## Computed ionisation energy, band gap and electron affinity across films with (11-20) faces

The following values of ionisation energy, band gap and electron affinity were calculated for 12 films with (11-20) faces with PBE, using GPAW. The geometries used here had been relaxed with PBEsol.

```
crystal,crystal structure,film,ionisation energy (eV),band gap (eV),electron affinity (eV)
Hg2TeSe(11-20),R3m,6.7 Å,5.0,0.733,4.314
Al3Sb2As(11-20),P3m1,10.6 Å,4.8,0.570,4.221
Zn5Si5Se2C5S3(11-20),–,"8 Å, Se at the surface",4.7,0.822,3.885
Al3SbAs2(11-20),P3m1,4.1 Å,5.4,1.722,3.713
ZnSe(11-20),wurtzite,7.9 Å,5.8,2.215,3.615
AlIn2Sb3(11-20),P3m1,4.5 Å,4.7,1.262,3.461
GaAlN2(11-20),P3m1,9.4 Å,5.8,2.390,3.431
MgZnO2(11-20),P3m1,4.9 Å,5.7,2.282,3.407
Si(11-20),P6_3/mmc,"7.7 Å, H-capped",4.9,1.692,3.234
NaBiSeS(11-20),R3m,8.2 Å,4.8,1.669,3.113
AgBiS2(11-20),R-3m,4.1 Å,5.2,2.174,3.021
MgBeO2(11-20),P3m1,4.5 Å,5.4,3.314,2.127
```

The largest band gap in the table belongs to MgBeO2(11-20), at 3.314 eV. The smallest band gap belongs to Al3Sb2As(11-20), at 0.570 eV. Where the ionisation energy is higher, the band gap is usually larger as well. The tendency does not hold for ZnSe(11-20) and MgBeO2(11-20). Although ZnSe(11-20) has the higher ionisation energy, 5.8 eV compared with 5.4 eV, its band gap of 2.215 eV is smaller than the 3.314 eV of MgBeO2(11-20). The mean band gap is 1.185 eV among the 3 crystals that contain antimony and 1.921 eV among the others.